# Computed minimum optical phonon frequency and minimum direct gap for crystals that contain silver

For 11 crystals that contain silver, we calculated the minimum optical phonon frequency and minimum direct gap with PBE, using VASP. The results are collected in the table below. The mean atomic mass listed alongside is simply derived from each formula.

| crystal | min. optical phonon at Γ (cm⁻¹) | minimum direct gap (eV) | mean atomic mass (u) |
|---|---|---|---|
| Li7Ag2N3 (R-3m) | -136 | 1.2 | 26 |
| Li2AgF3 (P6_3/mcm) | 16 | 2.0 | 30 |
| NaAgCl2 (R-3m) | 69 | 2.6 | 50 |
| LiTa2AgO6 (Cmmm) | -202 | 1.7 | 57 |
| NaAgBrCl (R3m) | 57 | 2.3 | 62 |
| InAgO2 (R-3m) | 81 | 0.9 | 64 |
| Cs2YAgCl6 (Fm-3m) | 14 | 4.1 | 68 |
| Ag2BrF (P4/nmm) | -58 | 1.7 | 79 |
| CsAgO (I4/mmm) | 34 | 1.4 | 86 |
| Ag2IBr (P4/nmm) | 18 | 2.3 | 106 |
| Ba2AgSb (Heusler) | 55 | 0.6 | 126 |

Looking at the minimum optical phonon frequency, the largest value belongs to InAgO2 (81 cm⁻¹) and the smallest to LiTa2AgO6 (-202 cm⁻¹). Comparing the mean atomic mass with the minimum optical phonon frequency, no clear trend emerges across these crystals. Splitting the table, we find a mean minimum optical phonon frequency of -107 cm⁻¹ for the 3 crystals that contain lithium and of 34 cm⁻¹ for all others.

In the table of phonon frequencies, a negative value stands for an imaginary mode. Where such a value appears, the structure is not stable as given. Whether all of these crystals can actually be made is not something these calculations can answer, and some of them are purely hypothetical.